Using the unnamed code with HISS, we computed the minimum direct gap and volume per atom of 9 crystals that contain silver. The table gives the values.

| crystal | structure | minimum direct gap (eV) | volume per atom (Å³) |
|---|---|---|---|
| Ag2HgSnTe3S | Cc | 0.7 | 31.12 |
| CdAg2SnTe3S | Cc | 1.0 | 31.18 |
| Ag3P | ReO3 type | 2.1 | 27.75 |
| Zn2AlAgTe4 | I-42m | 2.4 | 29.48 |
| AlGa2Ag3O6 | C2/m | 3.3 | 11.53 |
| Mg2AlAgSe4 | I-42m | 3.4 | 25.37 |
| Al2Ag2SeS3 | C2 | 3.5 | 22.00 |
| GaAgO2 | R-3m | 4.5 | 11.84 |
| LaAgO2 | P6_3/mmc | 4.7 | 19.35 |

The largest minimum direct gap in the table was found for LaAgO2, at 4.7 eV. The smallest minimum direct gap was that of Ag2HgSnTe3S, at 0.7 eV. Crystals with a larger minimum direct gap mostly had a smaller volume per atom, though not in every case. An exception to this was found in Al2Ag2SeS3 compared with AlGa2Ag3O6: 3.5 eV against 3.3 eV for the minimum direct gap, which is larger for Al2Ag2SeS3, but 22.00 Å³ against 11.53 Å³ for the volume per atom, which is larger for Al2Ag2SeS3. Taking only the 3 crystals that contain tellurium gave a mean minimum direct gap of 1.4 eV. The other crystals averaged 3.6 eV.